A table of band gaps for crystals that contain tin

We used GPAW 26.7.0 with RPBE to calculate the band gaps of 8 crystals that contain tin, and the table summarizes what came out. Before the calculations, the structures were relaxed with a different method, PBEsol. Unlike the other columns, the mean atomic mass comes straight from the chemical formula and was not calculated.

| crystal | structure | mean atomic mass (u) | band gap (eV) |
|---|---|---|---|
| Li2Ag4GeSn | P4/mmm | 80 | 0.0 |
| Sr2HfSnO6 | P4/mmm | 57 | 2.9 |
| NiAg5Sn2 | Pmm2 | 104 | 0.0 |
| Sr2TiSnO6 | I4/m | 44 | 3.2 |
| GeSnTe2 | R-3m | 112 | 0.2 |
| Co2NiSn2S2 | C2/m | 68 | 0.0 |
| Rb8GeSnS8 | F-43m | 63 | 2.3 |
| SiGe2SnO8 | C2 | 35 | 3.1 |

The mean atomic mass and the band gap broadly move in opposite directions: a higher mean atomic mass usually comes with a smaller band gap. GeSnTe2 and Li2Ag4GeSn go against this tendency: with a mean atomic mass of 112 u, GeSnTe2 exceeds Li2Ag4GeSn (80 u) in this respect, yet its band gap, 0.2 eV, is larger than that of Li2Ag4GeSn, 0.0 eV. Taken as a group, the 3 crystals that contain oxygen average 3.1 eV in band gap, against 0.5 eV for all other entries.